Minimum optical phonon frequency, bulk modulus, maximum zone-centre phonon frequency without LO shift and shear modulus computed for crystals that contain carbon

8 crystals that contain carbon were calculated with MACE-MPA-0 in MACE 0.3.16. The table gives their minimum optical phonon frequency, bulk modulus, maximum zone-centre phonon frequency without LO shift and shear modulus.

```
crystal          min. optical phonon at Γ (cm⁻¹)  bulk modulus (GPa)  max. phonon at Γ, no LO shift (cm⁻¹)  shear modulus (GPa)
ZrNbC2 (Pmmn)                                136               296.8                                   639                  179
HfTiCN (P4/mmm)                              184               274.8                                   558                  192
Zr4CN3 (Pmmm)                                130               250.7                                   524                  157
NbWC (P3m1)                                  101               244.4                                   446                   66
CaHfB4C4 (P4/m)                              -47               211.7                                  1347                   97
Co8CN (Fm-3m)                                 48               200.3                                   590                  106
GeSn6C5 (P31m)                                80               109.4                                   486                   43
ZrSnC2 (P-4m2)                                94               100.9                                   523                   24
```

The minimum optical phonon frequency is highest for HfTiCN at 184 cm⁻¹ and lowest for CaHfB4C4 at -47 cm⁻¹. As a rule, the entries with higher bulk moduli also show higher minimum optical phonon frequencies. CaHfB4C4 and ZrSnC2 go against this: CaHfB4C4 has the higher bulk modulus (211.7 GPa against 100.9 GPa), yet its minimum optical phonon frequency is lower, -47 cm⁻¹ against 94 cm⁻¹.

Where the phonon table shows a negative frequency, read it as imaginary. The structure in that form is not stable.